The table below lists the mean nearest-neighbour distance and Young's modulus of 7 crystals that contain germanium, all of which were calculated with r2SCAN+rVV10 in the unnamed plane-wave code.

| crystal | mean nearest-neighbour distance (Å) | Young's modulus (GPa) |
|---|---|---|
| SiGe (Imm2) | 2.3715 | 152 |
| GeTe (Pnma) | 2.8346 | 63 |
| GeSe (Pnma) | 2.5560 | 48 |
| InGe2BiS5 (P3m1) | 2.5968 | 42 |
| Ge3Sn5Te4 (Cm) | 2.6744 | 39 |
| LaYGeI2 (P2/m) | 3.0600 | 39 |
| La2GeI2 (C2/m) | 3.1678 | 36 |

The mean nearest-neighbour distance ranges from 2.3715 Å for SiGe up to 3.1678 Å for La2GeI2. Looking across the table, the Young's modulus and the mean nearest-neighbour distance mostly move in opposite directions, so that a higher Young's modulus usually comes with a smaller mean nearest-neighbour distance. Against this trend, GeTe combines a higher Young's modulus than InGe2BiS5 (63 GPa versus 42 GPa) with a mean nearest-neighbour distance that is larger (2.8346 Å versus 2.5968 Å).